### Table of calculated minimum direct gaps: crystals that contain hydrogen

We calculate the minimum direct gaps of 8 crystals that contain hydrogen with HLE17, using VASP, and collect the values in the table below. A relaxation with r2SCAN+D3(BJ) precedes these calculations and supplies the crystal structures. The formula alone fixes the mean atomic mass, so this column is not a calculated result.

| crystal | structure | mean atomic mass (u) | minimum direct gap (eV) |
|---|---|---|---|
| SnH9C3I | P2_1/m | 20.8 | 4.4 |
| H2C3S2 | P2_1/c | 14.6 | 1.8 |
| SnH9C3Cl | P2_1/m | 14.2 | 5.5 |
| H3SeC4 | P2_1/c | 16.3 | 2.6 |
| H5SeC9ClO | P-1 | 14.3 | 1.3 |
| H5C9SClO | P-1 | 11.6 | 1.5 |
| SnH9C3Br | P2_1/m | 17.4 | 5.1 |
| TeH5C9ClO | P-1 | 17.2 | 1.0 |

The minimum direct gap does not follow the mean atomic mass in any clear way here. Among the 3 crystals that contain tin, the mean minimum direct gap is 5.0 eV, against 1.6 eV for all other entries.